Crystals that contain aluminium: minimum direct gaps

The values in the table are computed ones: the minimum direct gaps of 8 crystals that contain aluminium, from HSE06@PBE runs in GPAW. Before these calculations, the structures had already been relaxed with PBEsol. We list the mean atomic mass as well, but it is fixed by the formula and not computed in these runs.

```
crystal,structure,minimum direct gap (eV),mean atomic mass (u)
Al2InSbP2,I-4m2,1.637,58.7
Al2SiGeO7,Cm,5.590,24.2
Al7GaN8,Cmmm,5.139,23.2
Al3In2P4N,Cm,1.487,44.8
Al3Ga5N8,P1,4.017,33.9
AlAgO2,P6_3/mmc,4.234,41.7
MgAlGaO4,Imma,5.694,26.4
NbAlO4,P2_1/c,4.236,30.6
```

- If you compare two crystals from the table, the one with the larger minimum direct gap usually has the lower mean atomic mass.
- Compare MgAlGaO4 with Al7GaN8. Although MgAlGaO4 has a larger minimum direct gap (5.694 eV versus 5.139 eV), its mean atomic mass is higher (26.4 u versus 23.2 u).
- The mean minimum direct gap is 4.938 eV among the 4 crystals that contain oxygen and 3.070 eV among the rest.